Summary of effective hole mass and effective electron mass across crystals that contain sulfur

Entries: 16 crystals that contain sulfur. Columns: effective hole mass and effective electron mass, as calculated with PBEsol in VASP.

```
crystal               hole mass (mₑ)  electron mass (mₑ)
Zn3Sb2S2Cl8 (C2/m)              1.48                0.72
ZrSnSe2S2 (P-4)                 1.05                0.67
Na5LiS6 (Amm2)                  0.91                0.33
Bi3AsS3 (R3m)                   0.62                1.02
SnS2 (I-42d)                    0.56                0.29
ZnBeGaCuS4 (I-4)                0.51                0.22
AlAgTeS (I2_12_12_1)            0.47                0.17
ZnCuAgSiS4 (I-4)                0.46                0.19
AlIn3S4 (C2/m)                  0.41                0.32
ScCu3S3 (R-3)                   0.39                0.83
HgPb5Te5S (Cm)                  0.35                0.30
ZnCd5S6 (R3)                    0.33                0.13
Ca4Te3S (Pm-3m)                 0.32                0.34
Zn5Se4S (R3m)                   0.25                0.11
Zn2Cd2TeSe2S (P31m)             0.24                0.09
MgCd4HgSe4S2 (Cm)               0.21                0.08
```

Crystals with a larger effective hole mass mostly have a larger effective electron mass. The comparison between AlAgTeS and Ca4Te3S breaks the pattern. The effective hole mass is 0.47 mₑ for AlAgTeS and 0.32 mₑ for Ca4Te3S, but the effective electron mass of AlAgTeS, 0.17 mₑ, is smaller than the 0.34 mₑ found for Ca4Te3S. The mean effective hole mass is 0.26 mₑ among the 3 crystals that contain cadmium and 0.60 mₑ among the rest.